**Crystals that contain chlorine: band gaps**

For 14 crystals that contain chlorine I calculated the band gaps with PBEsol, running the calculations in VASP. The table lists the results. I took the crystal structures as relaxed with PBE and did not relax them again. Unlike the other columns, the mean atomic mass needs no calculation beyond the formula.

```
crystal       structure  mean atomic mass (u)  band gap (eV)
KCl           rock salt                  37.3           4.94
CsCl          rock salt                  84.2           4.72
K3BrCl2           P-6m2                  44.7           4.22
TlCl          rock salt                 119.9           2.41
Cs3RbPt2Cl12      P-4m2                  72.2           1.95
Cs2GePbCl6       P4/mmm                  75.8           1.30
K2ReBr3Cl3          R3m                  67.8           0.85
Cs2Au2Br5Cl        Fmm2                 109.5           0.77
Cu2BrCl            P3m1                  60.6           0.34
MgCuAsCl          I-4m2                  49.6           0.00
MgVPCl           P4/mmm                  35.4           0.00
Cs2Rb2PCl          R-3m                  83.9           0.00
Hg2BiCl             R3m                 161.4           0.00
Mn2In2N3Cl3       P-6m2                  48.8           0.00
```

Knowing the mean atomic mass of a crystal in this table tells little about its band gap.